**Table of density, formation energy and density of states near the Fermi level for crystals that contain aluminium**

The density, formation energy and density of states near the Fermi level shown here were obtained from mBEEF calculations in VASP for 6 crystals that contain aluminium. The mean atomic mass followed from the formula and was therefore not one of the calculated results.

```
crystal,structure,mean atomic mass (u),density (g/cm³),formation energy (eV/atom),DOS within 0.2 eV of the Fermi level (states/eV per atom)
Al5Cu,Pmmm,33,3.65,-0.0541,0.325
Ta2Al3Pt,R-3m,106,11.68,-0.6730,0.410
Al5Ir,Pmmm,55,6.16,-0.3572,0.354
Al4Ni3Ru,P4/mmm,48,6.67,-0.8242,0.332
Al2Ru3Mo3,R32,81,9.39,-0.2432,0.707
Al3Co2,P-3m1,40,5.02,-0.4599,0.755
```

Crystals with a higher mean atomic mass tended to have a higher density as well. An exception to this was Al5Ir: its mean atomic mass (55 u) was higher than that of Al4Ni3Ru (48 u), but its density (6.16 g/cm³) was lower than that of Al4Ni3Ru (6.67 g/cm³). The atoms of Al5Ir took up more room than those of Al4Ni3Ru (14.7 Å³ against 12.0 Å³ per atom), which made Al5Ir less dense even though its atoms were heavier. Ta2Al3Pt came out with the highest density, 11.68 g/cm³, and Al5Cu with the lowest density, 3.65 g/cm³.